### Comparing volumes per atom across crystals of space group R3m that contain arsenic

This table lists the volumes per atom of 19 crystals of space group R3m that contain arsenic. The values were calculated with PET-OMAD-S in UPET 0.3.1. The calculations did not produce the mean atomic mass. It was worked out from the formula.

```
crystal       volume per atom (Å³)  mean atomic mass (u)
GaBAsP                        16.6                    47
ZnSnSbAs                      27.7                    95
Al8As5P3                      21.9                    43
Mg2AsI                        31.2                    63
ZnGeAsP                       21.1                    61
Al3Ga2AsN4                    12.7                    35
Al8Sb3AsP4                    23.7                    49
MgGeAsP                       23.6                    51
Ga2In5As6P                    26.3                    85
AlGa3AsP3                     20.8                    50
HgSbAs                        26.4                   132
Ga8SbAs2P5                    21.7                    62
B5SbAsP3                      13.1                    34
AlB3As2P2                     14.6                    34
Al7As5P2                      22.2                    45
Ga3BAs4                       20.3                    65
Al2In3Sb3As2                  29.6                    91
CuAsSe2                       23.3                    74
Al2In3As4N                    23.3                    71
```

In most cases, a larger volume per atom goes with a higher mean atomic mass. Comparing Al8Sb3AsP4 and Ga3BAs4 shows an exception. The volume per atom is larger for Al8Sb3AsP4 (23.7 Å³) than for Ga3BAs4 (20.3 Å³). The mean atomic mass, however, is lower for Al8Sb3AsP4 (49 u) than for Ga3BAs4 (65 u). In volume per atom, Ga2In5As6P and HgSbAs are very close, at 26.3 Å³ and 26.4 Å³. In mean atomic mass, they are far apart, at 85 u and 132 u. Of the crystals in the table, 4 contain boron. Their mean volume per atom is 16.1 Å³. The mean volume per atom of all others is 23.7 Å³.